### Results for point defects in crystals that contain tellurium: maximum gap near the Fermi level and defect formation energy

Calculated maximum gap near the Fermi level and defect formation energy for 7 point defects in crystals that contain tellurium are tabulated here. Method: rev-vdW-DF2, program: Quantum ESPRESSO.

| crystal | crystal structure | defect | max. gap near the Fermi level (eV) | defect formation energy (eV) |
|---|---|---|---|---|
| MoTeSe | P-6m2 | Te-on-Mo antisite (next to 6 Se), cell of 24 atoms | 0.305 | 4.5 |
| WMoTe2Se2 | P-6m2 | W-on-Te antisite, cell of 24 atoms | 0.369 | 4.1 |
| WMoTe4 | P-6m2 | Mo-on-Te antisite (next to 3 Mo), cell of 24 atoms | 0.211 | 4.1 |
| PbBi2Te4 | R-3m | Bi vacancy, cell of 27 atoms | 0.663 | 2.5 |
| SnBiSbTe4 | R3m | Bi vacancy, cell of 27 atoms | 0.451 | 1.8 |
| W2TeSe3 | P3m1 | H interstitial, cell of 25 atoms | 0.468 | 1.1 |
| ScGe2SbTe5 | P3m1 | Sc-on-Sb antisite, cell of 36 atoms | 0.658 | -2.6 |

The defect formation energy ranges from -2.6 eV for the Sc-on-Sb antisite in ScGe2SbTe5 to 4.5 eV for the Te-on-Mo antisite in MoTeSe. Where the defect formation energy is higher, the maximum gap near the Fermi level is smaller in most cases. Not every pair follows this. For the Bi vacancy in PbBi2Te4 the defect formation energy is 2.5 eV, for the H interstitial in W2TeSe3 it is 1.1 eV, yet the maximum gap near the Fermi level of the Bi vacancy in PbBi2Te4, at 0.663 eV, is larger than the 0.468 eV of the H interstitial in W2TeSe3.

For each defect: neutral charge, atoms added or removed via the pure elements.